For 11 crystals of space group P4/mmm that contain tin, we calculated the Young's modulus, bulk modulus, elastic constant C44 and density with SevenNet-0 in SevenNet, and the results are collected in the table below. Not all of these crystals are necessarily accessible, since calculations of this kind do not address whether they can be made, and some exist only on paper.

```
crystal	Young's modulus (GPa)	bulk modulus (GPa)	C44 (GPa)	density (g/cm³)
TiSnPb2O6	216.7	168	82.26	8.445
BaSn2PbO6	198.1	143	71.77	7.830
BaHf2SnO6	212.8	169	66.95	8.096
BaCaSn2O6	185.5	138	59.39	6.037
Sr2IrSnO6	168.4	145	51.57	7.239
CaSnSO2	146.4	107	32.97	4.436
Ca2IrSnO6	138.7	156	24.86	6.240
PrLuSn6	16.4	55	13.80	7.996
SnPb3Te4	54.2	38	12.12	7.458
Mg6GaSn	21.2	40	5.83	3.196
Mg6CdSn	19.2	39	4.87	3.482
```

Among the crystals listed, the highest density is found for TiSnPb2O6, at 8.445 g/cm³, while Mg6GaSn has the lowest, at 3.196 g/cm³. There is a clear tendency for the density to be higher in crystals whose elastic constant C44 is higher. Exceptions do occur. BaCaSn2O6 has a higher elastic constant C44 than PrLuSn6 (59.39 GPa against 13.80 GPa), yet its density is lower (6.037 g/cm³ against 7.996 g/cm³).